A computational survey of volume per atom, shear modulus, bulk modulus and maximum zone-centre phonon frequency without LO shift in crystals that contain palladium

We report the volume per atom, shear modulus, bulk modulus and maximum zone-centre phonon frequency without LO shift of 15 crystals that contain palladium, calculated at the MEAM level with LAMMPS.

\begin{tabular}{lrrrr}
\hline
crystal & volume per atom (Å³) & shear modulus (GPa) & bulk modulus (GPa) & max. phonon at Γ, no LO shift (cm⁻¹) \\
\hline
Co3Pd2 (R-3m) & 12.7 & 94 & 250.47 & 319 \\
Ni5Pd2 (C2/m) & 12.2 & 71 & 187.79 & 259 \\
Co4Pd (Cmcm) & 11.9 & 101 & 233.42 & 326 \\
NiPd (C2/m) & 13.1 & 62 & 187.66 & 245 \\
NiPd5 (P-3m1) & 14.2 & 54 & 193.01 & 226 \\
Ni3Pd2 (C2/m) & 12.7 & 65 & 186.86 & 243 \\
FePd (R-3m) & 13.7 & 48 & 169.35 & 172 \\
Ni4Pd (C2/m) & 11.8 & 77 & 187.17 & 269 \\
Co5Pd3 (Pm) & 12.6 & 98 & 237.25 & 314 \\
Ni5Pd3 (P2/m) & 12.6 & 71 & 187.19 & 268 \\
Co3Pd2 (I4/mmm) & 12.5 & 138 & 257.99 & 316 \\
Ni7Pd (Pmmm) & 11.5 & 82 & 187.48 & 307 \\
Ni4Pd (R-3m) & 11.9 & 79 & 187.35 & 293 \\
V4Pd5 (I4/mmm) & 14.4 & 55 & 196.40 & 239 \\
Ni3Pd (Pmmm) & 12.1 & 75 & 187.08 & 285 \\
\hline
\end{tabular}

In broad terms, the shear modulus tends to be higher where the maximum zone-centre phonon frequency without LO shift is higher. Comparing Co3Pd2 (R-3m) with Co5Pd3 illustrates a departure from the trend. With a maximum zone-centre phonon frequency without LO shift of 319 cm⁻¹ against 314 cm⁻¹, Co3Pd2 (R-3m) might be expected to follow the pattern, yet its shear modulus of 94 GPa is lower than the 98 GPa found for Co5Pd3. For Co5Pd3 and Co3Pd2 (I4/mmm), the maximum zone-centre phonon frequency without LO shift differs only slightly (314 cm⁻¹ versus 316 cm⁻¹), while the shear modulus differs clearly (98 GPa versus 138 GPa). A mean maximum zone-centre phonon frequency without LO shift of 319 cm⁻¹ is obtained for the 4 crystals that contain cobalt, as opposed to 255 cm⁻¹ for the rest of the set.